# Density, formation energy and volume per atom of crystals that contain calcium

This table gives density, formation energy and volume per atom for 16 crystals that contain calcium. The values are not measured. They were calculated with SevenNet-0, using SevenNet 0.13.0.

```
crystal        structure  density (g/cm³)  formation energy (eV/atom)  volume per atom (Å³)
CaMgAsCl            Pmm2            2.874                       -1.29                 25.24
CaGe2               R-3m            4.258                       -0.49                 24.09
SrCaRu2O6           Amm2            5.892                       -1.79                 12.00
BaCaTi4Pb2O12       Amm2            5.818                       -2.76                 13.92
Ca2TeO5             C2/c            4.501                       -2.18                 13.27
CaHClO            P6_3mc            2.334                       -2.20                 16.46
BaCa3Ti4O12        Im-3m            4.400                       -3.12                 12.10
Ca3Cu2HgO6          P2/m            5.747                       -1.66                 13.10
BaCaRu2O6           Amm2            6.132                       -1.73                 12.88
SrCaZr2O6          I-42m            4.828                       -3.24                 13.97
CaMg2CdO4             Cm            3.696                       -2.24                 14.89
Sr2CaMgF8         I4/mmm            3.760                       -3.71                 14.41
BaCaZr2O6         P4/mmm            5.076                       -3.18                 14.91
Ca4As2S             P3m1            2.210                       -1.11                 36.73
Ba3CaNb2O9         P-3m1            5.630                       -2.94                 15.37
Ba3SrCa2O6         P-62m            5.066                       -2.59                 18.46
```

The table shows a tendency for the volume per atom to decrease as the density increases. Some crystals do not fit this tendency. Ba3CaNb2O9 and BaCa3Ti4O12 do not follow this tendency. Ba3CaNb2O9 has the higher density (5.630 g/cm³ against 4.400 g/cm³), but its volume per atom is larger (15.37 Å³ against 12.10 Å³).

Ba3CaNb2O9 is denser than BaCa3Ti4O12 even though its volume per atom is larger. The reason is that its atoms are heavier on average: the mean atomic mass is 52.12 u for Ba3CaNb2O9 and 32.05 u for BaCa3Ti4O12. Density is the mean atomic mass divided by the volume per atom, so the heavier atoms outweigh the larger volume. Likewise, Ba3SrCa2O6 does not follow the tendency when set against Sr2CaMgF8. With 5.066 g/cm³, Ba3SrCa2O6 has the higher density, while Sr2CaMgF8 has 3.760 g/cm³. The volume per atom of Ba3SrCa2O6, however, is larger: 18.46 Å³, where Sr2CaMgF8 has 14.41 Å³. Compare the two quantities that make up density. The volume per atom is larger for Ba3SrCa2O6, which on its own would lower its density. The mean atomic mass, 56.31 u for Ba3SrCa2O6 against 32.63 u for Sr2CaMgF8, is also larger, and this effect is stronger. That is why Ba3SrCa2O6 is the denser of the two. The mean density is 4.927 g/cm³ for the 12 crystals that contain oxygen and 3.276 g/cm³ for the crystals that do not.